## Lattice parameter a and band gap of crystals with the rock-salt structure that contain bromine

This screening covered 6 crystals with the rock-salt structure that contain bromine. Their lattice parameter a and band gap were computed with r2SCAN in GPAW and are collected in the table.

| crystal | a (Å) | band gap (eV) |
|---|---|---|
| CsBr | 7.3209 | 4.898 |
| KBr | 6.6024 | 5.080 |
| NaBr | 5.9518 | 4.981 |
| AgBr | 5.7916 | 1.254 |
| AuBr | 5.7706 | 0.000 |
| CuBr | 5.3663 | 0.601 |

Crystals with a larger lattice parameter a tend to have a larger band gap as well, though not without exceptions. Compare CsBr and KBr. The lattice parameter a of CsBr (7.3209 Å) is larger than that of KBr (6.6024 Å), but the band gap of CsBr (4.898 eV) is smaller than that of KBr (5.080 eV). Along CuBr 5.3663 Å, AgBr 5.7916 Å, AuBr 5.7706 Å, where one element moves down its group, the lattice parameter a does not change in one direction. At the two ends of the lattice parameter a range stand CsBr, at the top with 7.3209 Å, and CuBr, at the bottom with 5.3663 Å.